Using the unnamed code with r2SCAN, the volume per atom and density were calculated for 12 crystals that contain tin, and the table below presents them side by side. Unlike the other columns, the mean atomic mass is not computed from the calculations. It is fixed by the formula alone.

| crystal | structure | volume per atom (Å³) | mean atomic mass (u) | density (g/cm³) |
|---|---|---|---|---|
| SiGe3Sn2N8 | Cm | 10.727 | 42.5 | 6.584 |
| Ti5SnP6 | C2/m | 16.537 | 45.3 | 4.551 |
| NaSnP | P4/nmm | 26.714 | 57.6 | 3.578 |
| Mg2GeSnAs4 | I-4 | 26.145 | 67.5 | 4.284 |
| Cs3TlSn2Cl12 | P-4m2 | 30.921 | 70.3 | 3.777 |
| BeAu2SnS4 | I-4 | 20.834 | 81.2 | 6.475 |
| Ge4Sn | Imm2 | 25.131 | 81.8 | 5.408 |
| CuPd2Sn | Pmmm | 15.399 | 98.8 | 10.651 |
| ZnNiSn8 | C222 | 24.079 | 107.4 | 7.405 |
| Ag3Sn | Cu3Au type | 18.863 | 110.6 | 9.734 |
| SnPbSe2 | P4/mmm | 28.386 | 121.0 | 7.076 |
| AuPdSnSb | P3m1 | 21.776 | 136.0 | 10.368 |

On the whole, the mean atomic mass and the density rise together: where the mean atomic mass is higher, the density is mostly higher too, with some exceptions. Cs3TlSn2Cl12 and SiGe3Sn2N8 run against this tendency. Cs3TlSn2Cl12 has the higher mean atomic mass (70.3 u against 42.5 u), while its density of 3.777 g/cm³ is lower than the 6.584 g/cm³ of SiGe3Sn2N8. Although the atoms of Cs3TlSn2Cl12 are heavier than those of SiGe3Sn2N8, Cs3TlSn2Cl12 has the lower density. What decides the matter is the volume per atom, which is 30.921 Å³ for Cs3TlSn2Cl12 and 10.727 Å³ for SiGe3Sn2N8. Because density is the mean atomic mass divided by this volume, the roomier arrangement wins out. The density ranges from 3.578 g/cm³ for NaSnP up to 10.651 g/cm³ for CuPd2Sn, so these two crystals mark the lowest and the highest density in the table.